For 12 films that contain silicon, the surface energy relative to the bulk and H2, ionisation energy and minimum direct gap were calculated with PBEsol using Quantum ESPRESSO, and the results are given below.

```json
[
  {"crystal": "Si2GeSn(11-20)", "crystal structure": "P3m1", "film": "4.1 Å, H-capped", "surface energy against bulk and H2 (J/m²)": 0.2, "ionisation energy (eV)": 5.47, "minimum direct gap (eV)": 2.9},
  {"crystal": "SiC(10-10)", "crystal structure": "wurtzite", "film": "8.0 Å, H-capped", "surface energy against bulk and H2 (J/m²)": 0.0, "ionisation energy (eV)": 4.98, "minimum direct gap (eV)": 3.1},
  {"crystal": "Si5Ge(010)", "crystal structure": "Imm2", "film": "5.8 Å, H-capped", "surface energy against bulk and H2 (J/m²)": 0.2, "ionisation energy (eV)": 4.71, "minimum direct gap (eV)": 1.4},
  {"crystal": "SiSn3(11-20)", "crystal structure": "P3m1", "film": "8.8 Å, H-capped", "surface energy against bulk and H2 (J/m²)": 0.3, "ionisation energy (eV)": 4.67, "minimum direct gap (eV)": 1.3},
  {"crystal": "Si3Ge(100)", "crystal structure": "Fmm2", "film": "11.7 Å, H-capped", "surface energy against bulk and H2 (J/m²)": 0.2, "ionisation energy (eV)": 4.51, "minimum direct gap (eV)": 0.9},
  {"crystal": "Si3GeSn2(100)", "crystal structure": "I-4m2", "film": "8.3 Å, H-capped", "surface energy against bulk and H2 (J/m²)": 0.3, "ionisation energy (eV)": 4.47, "minimum direct gap (eV)": 0.8},
  {"crystal": "SiSn(110)", "crystal structure": "zinc blende", "film": "12.7 Å, H-capped", "surface energy against bulk and H2 (J/m²)": 0.3, "ionisation energy (eV)": 4.45, "minimum direct gap (eV)": 0.9},
  {"crystal": "Si3Ge2C(100)", "crystal structure": "I-4m2", "film": "3.7 Å, H-capped", "surface energy against bulk and H2 (J/m²)": -0.1, "ionisation energy (eV)": 4.40, "minimum direct gap (eV)": 1.0},
  {"crystal": "Si3Sn(100)", "crystal structure": "P2/m", "film": "22.8 Å, H-capped", "surface energy against bulk and H2 (J/m²)": 0.3, "ionisation energy (eV)": 4.28, "minimum direct gap (eV)": 0.2},
  {"crystal": "Si7Sn(010)", "crystal structure": "Cmm2", "film": "19.0 Å, H-capped", "surface energy against bulk and H2 (J/m²)": 0.4, "ionisation energy (eV)": 4.25, "minimum direct gap (eV)": 0.3},
  {"crystal": "Si2Ge3Sn(010)", "crystal structure": "Imm2", "film": "6.1 Å, H-capped", "surface energy against bulk and H2 (J/m²)": 0.2, "ionisation energy (eV)": 4.24, "minimum direct gap (eV)": 1.0},
  {"crystal": "Si5C(100)", "crystal structure": "I-4m2", "film": "5.3 Å, H-capped", "surface energy against bulk and H2 (J/m²)": -0.2, "ionisation energy (eV)": 4.10, "minimum direct gap (eV)": 0.2}
]
```

Where the minimum direct gap is larger, the ionisation energy is usually higher too. Si2Ge3Sn(010) has a larger minimum direct gap than Si3GeSn2(100) (1.0 eV against 0.8 eV), yet its ionisation energy is lower: 4.24 eV against 4.47 eV. A further exception is Si3Ge2C(100), which has a larger minimum direct gap than Si3Ge(100) (1.0 eV against 0.9 eV) but a lower ionisation energy (4.40 eV against 4.51 eV).